**Calculated elastic constant C13, elastic constant C12 and mean nearest-neighbour distance of crystals of two elements**

The elastic constant C13, elastic constant C12 and mean nearest-neighbour distance of 8 crystals of two elements were calculated with PBEsol in the unnamed plane-wave code, and the results are collected in the following table.

| crystal | C13 (GPa) | C12 (GPa) | mean nearest-neighbour distance (Å) |
|---|---|---|---|
| ThAl3 (P6_3/mmc) | 62.6 | 77 | 2.8490 |
| LiAu8 (I4/mmm) | 142.5 | 127 | 2.8161 |
| Nb7V (I4/mmm) | 139.3 | 189 | 2.7891 |
| RhW (P4/mmm) | 211.5 | 104 | 2.7253 |
| Ge3Sb4 (P6_3/m) | 25.1 | 19 | 2.7046 |
| CdAs2 (I4_122) | 36.6 | 38 | 2.5280 |
| Si7Sn3 (R3m) | 36.0 | 44 | 2.4135 |
| Mo2N (P-31m) | 282.5 | 178 | 2.0590 |

Elastic constant C12 and mean nearest-neighbour distance do not appear to be related in any clear way here. The mean nearest-neighbour distance ranges from 2.0590 Å for Mo2N to 2.8490 Å for ThAl3.